Listed below are the mean nearest-neighbour distance and density of 13 crystals that contain lithium. All values are calculated, with r2SCAN as the method and GPAW 26.7.0 as the program.

```
crystal	mean nearest-neighbour distance (Å)	density (g/cm³)
LiHg2Bi (Heusler)	3.1893	10.259
Li2GaAu (F-43m)	2.6814	7.848
LiAg2 (P6/mmm)	2.7270	7.019
LiAgTe (half-Heusler)	2.8171	5.848
Li2InCd (F-43m)	2.9074	5.291
LiIn (CsCl type)	2.9184	5.283
LiAs (P4/mmm)	2.8268	4.207
Li2LaAl (Heusler)	3.0332	3.474
LiI (wurtzite)	2.7853	3.336
NaLi5Sb2 (P3m1)	2.7832	2.916
K2LiAs (Cmcm)	2.9180	2.193
Na3LiCl4 (Pm-3m)	2.7523	2.167
Li3NbS4 (P-43m)	2.3677	1.794
```

The largest mean nearest-neighbour distance in the table belongs to LiHg2Bi (3.1893 Å), the smallest to Li3NbS4 (2.3677 Å). The values of mean nearest-neighbour distance and density do not appear to be related in any systematic way here. For LiAg2 and Na3LiCl4, the mean nearest-neighbour distances agree closely, at 2.7270 Å and 2.7523 Å, whereas the densities, 7.019 g/cm³ and 2.167 g/cm³, are clearly distinct.